## Point defects in crystals that contain gold: substitution energy and change in volume per atom

Listed here are 12 point defects in crystals that contain gold with their substitution energy and change in volume per atom, calculated with PET-OMat-S in UPET 0.3.1.

| crystal | crystal structure | defect | substitution energy (eV) | change in volume (%) |
|---|---|---|---|---|
| Mg2ZnAuSn2 | R3m | Pb-doped, cell of 24 atoms | 0.8 | 3.82 |
| CuAu3 | P4/mmm | Cd-doped, cell of 32 atoms | 0.0 | 1.81 |
| AuSb2 | Pa-3 | Bi-doped, cell of 24 atoms | 0.0 | 0.61 |
| ScAuSn | half-Heusler | Sb-doped, cell of 24 atoms | 0.3 | 0.27 |
| Ti3Au | Pm-3n | Li-doped, cell of 32 atoms | 2.7 | 0.11 |
| TiAu2 | I4/mmm | Ag-doped, cell of 27 atoms | 0.6 | 0.01 |
| Au3Pt | Cu3Au type | Zn-doped, cell of 32 atoms | −0.6 | −0.13 |
| Au | fcc | Pt-doped, cell of 27 atoms | 0.0 | −0.65 |
| In2Au | antifluorite | Mn-doped, cell of 24 atoms | 1.2 | −0.65 |
| V2AuPdS4 | P-3m1 | Mn-doped, cell of 32 atoms | 1.3 | −0.97 |
| La2Au5Pd5 | P-3m1 | Zr-doped, cell of 36 atoms | 1.8 | −1.35 |
| AuSn | NiAs type | Ni-doped, cell of 32 atoms | 0.2 | −1.91 |

In this set, the substitution energy does not follow the change in volume per atom in any clear way. At 3.82 %, the change in volume per atom of Pb-doped Mg2ZnAuSn2 is the largest in the set. The change in volume per atom of Ni-doped AuSn is the smallest, at −1.91 %.

The defects carry no charge. Their energies refer to atoms exchanged with the pure elements.